Formation energy, density and mean nearest-neighbour distance in crystals that contain boron

This table covers 8 crystals that contain boron. It gives their formation energy, density and mean nearest-neighbour distance, calculated with r2SCAN. The program was the unnamed code. The mass column needs no calculation. The formula fixes it.

| crystal | formation energy (eV/atom) | density (g/cm³) | mean nearest-neighbour distance (Å) | mean atomic mass (u) |
|---|---|---|---|---|
| InB3Sb2P2 (R3m) | 0.1497 | 5.16 | 2.13 | 57 |
| GaIn2BN4 (Pm) | -0.1174 | 6.31 | 1.80 | 46 |
| Fe4Ni3PdB8 (Cm) | -0.1488 | 7.64 | 1.95 | 37 |
| Ga2InBP4 (P3m1) | -0.2012 | 4.17 | 2.25 | 49 |
| AgBS2 (I-42d) | -0.3476 | 4.70 | 2.10 | 46 |
| AlIn2BN4 (I-4) | -0.5715 | 6.02 | 1.79 | 40 |
| LuRuB4 (Pbam) | -0.7005 | 9.02 | 1.96 | 53 |
| Al2B4PN5 (P3m1) | -0.8098 | 3.19 | 1.66 | 17 |

The highest density belongs to LuRuB4, at 9.02 g/cm³. The lowest density belongs to Al2B4PN5, at 3.19 g/cm³. There is no clear link between the mean atomic mass and the density in these data.